The table lists the work function and net spin moment per atom of 8 films with (0001) faces. All values were calculated with LDA in GPAW 26.7.0. The structures used here were not relaxed with the same method. Their relaxation had been done with PBEsol.

| crystal | crystal structure | film | work function (eV) | net moment per atom (μB) |
|---|---|---|---|---|
| LiFe6Ge4(0001) | R-3m | 12.8 Å | 4.97 | 0.89 |
| CoNi2(0001) | – | 12 Å, Ni at the surface | 5.29 | 0.99 |
| Co2Ru(0001) | CdI2 type | 6.1 Å | 5.29 | 0.79 |
| Co(0001) | P6_3/mmc | 4.0 Å | 5.37 | 1.65 |
| Ni2Au(0001) | – | 12 Å, Au at the surface | 5.37 | 0.38 |
| FeCo2(0001) | – | 12 Å, Co at the surface | 5.44 | 1.72 |
| Ni(0001) | – | 12 Å, Ni at the surface | 5.50 | 0.62 |
| CoNiPt(0001) | – | 12 Å, Pt at the surface | 5.55 | 0.87 |

No clear link between the net spin moment per atom and the work function appears in this table. The 4 crystals that contain nickel have a mean work function of 5.43 eV. The remaining crystals have a mean of 5.27 eV. The work function ranges from 4.97 eV for LiFe6Ge4(0001) to 5.55 eV for CoNiPt(0001).